**Effective electron mass and minimum direct gap of crystals that contain tantalum**

We calculated the effective electron mass and minimum direct gap of 9 crystals that contain tantalum with PBE in Quantum ESPRESSO 7.5, and the results are listed below. For the geometry, we relied on structures that had already been relaxed with PBEsol. The mean atomic mass is included for reference and follows from the formula alone.

| crystal | mean atomic mass (u) | electron mass (mₑ) | minimum direct gap (eV) |
|---|---|---|---|
| LaLuTa2O8 (P2) | 67.0 | 1.84 | 4.19 |
| LaTa2AgO7 (I-4m2) | 65.5 | 0.52 | 1.29 |
| LuTa2AlO8 (P2) | 57.7 | 2.42 | 4.03 |
| LaYTaNbO8 (P2) | 52.5 | 2.25 | 3.80 |
| LiTaNbAgO6 (R3) | 48.5 | 1.54 | 2.14 |
| K2TaNbO6 (Amm2) | 44.8 | 0.47 | 2.27 |
| Sc3TaO7 (C222_1) | 38.9 | 1.52 | 3.62 |
| Li2TaNbO6 (R-3) | 38.4 | 0.63 | 3.07 |
| TaAl3O7 (C222_1) | 34.0 | 0.78 | 3.06 |

The effective electron mass ranges from 0.47 mₑ for K2TaNbO6 up to 2.42 mₑ for LuTa2AlO8. A larger minimum direct gap mostly goes with a larger effective electron mass here, although the trend is not strict. Not every crystal fits, though. Li2TaNbO6 has a larger minimum direct gap than LiTaNbAgO6 (3.07 eV against 2.14 eV), yet a smaller effective electron mass (0.63 mₑ against 1.54 mₑ).